The table below listed the work function, mean nearest-neighbour distance and surface energy of 9 films with (10-10) faces, all calculated with PBE in SIESTA 5.4.2.

| crystal | crystal structure | film | work function (eV) | mean nearest-neighbour distance (Å) | surface energy (J/m²) |
|---|---|---|---|---|---|
| ZrHf(10-10) | R-3m | 3.6 Å | 3.3 | 2.9389 | 1.7 |
| PdSb(10-10) | NiAs type | 10.7 Å | 4.5 | 2.7416 | 0.8 |
| Zn(10-10) | hcp | 11.5 Å | 3.6 | 2.6388 | 1.0 |
| PtRh(10-10) | R-3m | 4.7 Å | 5.2 | 2.6024 | 2.1 |
| CuPt(10-10) | R-3m | 5.5 Å | 5.0 | 2.5967 | 2.0 |
| NiRu(10-10) | R-3m | 5.3 Å | 4.4 | 2.4989 | 2.8 |
| LiTiS2(10-10) | P-3m1 | 5.9 Å | 4.5 | 2.4312 | 0.7 |
| ZrN(10-10) | NiAs type | 5.5 Å | 2.7 | 2.2102 | 2.1 |
| WN(10-10) | wurtzite | 5.0 Å | 4.9 | 1.9269 | 1.2 |

Comparing the columns for surface energy and mean nearest-neighbour distance revealed no clear tendency in either direction.